Listed here are 8 point defects in crystals that contain sulfur and their maximum shift of a host atom and outward shift of the neighbours, each value calculated by SIESTA 5.4.2 with vdW-DF-C09.

```
crystal    crystal structure                                     defect  max. shift of a host atom (Å)  mean outward shift of neighbours (Å)
MoS2                P6_3/mmc               Mo vacancy, cell of 23 atoms                          0.028                                −0.021
WMo3Se2S6                 Cm  S vacancy (site 2 of 6), cell of 23 atoms                          0.068                                −0.037
ZrTiS4                 P-3m1        Zr-on-Ti antisite, cell of 24 atoms                          0.089                                 0.088
Sb2S3                   R-3m  S vacancy (6-fold site), cell of 34 atoms                          0.119                                −0.114
Pb4Se3S               P4/mmm                S vacancy, cell of 31 atoms                          0.187                                −0.058
PtSnS4                  Imma        Sn-on-Pt antisite, cell of 24 atoms                          0.200                                 0.179
TiCrS4                  Cmmm               Ti vacancy, cell of 23 atoms                          0.232                                −0.019
Sr2Pb2SO3               Fmm2                S vacancy, cell of 31 atoms                          0.574                                −0.185
```

Maximum shift of a host atom and outward shift of the neighbours are not clearly related here. The largest outward shift of the neighbours belongs to the Sn-on-Pt antisite in PtSnS4 (0.179 Å), the smallest outward shift of the neighbours to the S vacancy in Sr2Pb2SO3 (−0.185 Å).